Table of lattice parameters a for crystals with the rock-salt structure

The workflow computed lattice parameters a for 9 crystals with the rock-salt structure. It used vdW-DF-cx as the method and VASP 6.6.1 as the program. The results are collected in the following table. The mean atomic mass is fixed by the composition. The calculations play no part in it.

```
crystal	a (Å)	mean atomic mass (u)
InTe	6.1855	121.2
VC	4.1363	31.5
TaC	4.4554	96.5
NbC	4.4833	52.5
CdO	4.7151	64.2
ZrN	4.5652	52.6
SnTe	6.3127	123.2
InSe	5.8365	96.9
MoP	4.9170	63.5
```

The lattice parameter a ranges from 4.1363 Å for VC to 6.3127 Å for SnTe. Sorting by mean atomic mass gives a rough picture of the lattice parameter a. Crystals with a higher mean atomic mass mostly also have a larger lattice parameter a. Compare TaC with ZrN. The mean atomic mass is 96.5 u for TaC and 52.6 u for ZrN, so it is higher for TaC. The lattice parameter a is 4.4554 Å for TaC and 4.5652 Å for ZrN, which is smaller for TaC.